The table below lists the density and volume per atom of 17 crystals of space group C2, calculated with PBE in VASP 6.6.1. The column with the mean atomic mass is derived from the formula, not from the calculated results.

\begin{tabular}{lrrr}
\hline
crystal & density (g/cm³) & mean atomic mass (u) & volume per atom (Å³) \\
\hline
Be3CdSe4 & 4.70 & 56.92 & 20.1 \\
Be2S5 & 2.44 & 25.47 & 17.3 \\
MgCd3Te4 & 5.05 & 108.99 & 35.9 \\
TaSn & 10.63 & 149.83 & 23.4 \\
Ge2Sn & 6.48 & 87.99 & 22.6 \\
CaH5 & 1.55 & 7.52 & 8.1 \\
Al5InSb6 & 4.34 & 81.69 & 31.2 \\
Al3BAs4 & 3.86 & 48.93 & 21.1 \\
ZnSe4 & 4.87 & 76.25 & 26.0 \\
Si2GeO6 & 3.04 & 24.98 & 13.6 \\
Zn2Be3Se5 & 4.65 & 55.27 & 19.7 \\
GaIn3As4 & 5.27 & 89.23 & 28.1 \\
MgZn3Te4 & 4.93 & 91.36 & 30.8 \\
Si2Sn & 4.29 & 58.29 & 22.6 \\
Mg5ZnO6 & 4.05 & 23.57 & 9.7 \\
HfSi2O6 & 3.79 & 36.74 & 16.1 \\
Ru3B2 & 9.70 & 64.97 & 11.1 \\
\hline
\end{tabular}

The highest density in the table is found for TaSn (10.63 g/cm³), and the lowest density for CaH5 (1.55 g/cm³). On the whole, density increases along with mean atomic mass: where the mean atomic mass is higher, the density is usually higher too. An exception is found for MgZn3Te4 and Ru3B2: MgZn3Te4 has the higher mean atomic mass of the two (91.36 u against 64.97 u), yet its density is lower (4.93 g/cm³ against 9.70 g/cm³). MgZn3Te4 is the less dense of the two even though its atoms are heavier. This is explained by the room they take up: the volume per atom is 30.8 Å³ for MgZn3Te4 against 11.1 Å³ for Ru3B2. Since density is mean atomic mass divided by volume per atom, the larger volume more than offsets the heavier atoms. The 3 crystals that contain tin have a mean density of 7.13 g/cm³. For the remaining crystals it is 4.45 g/cm³.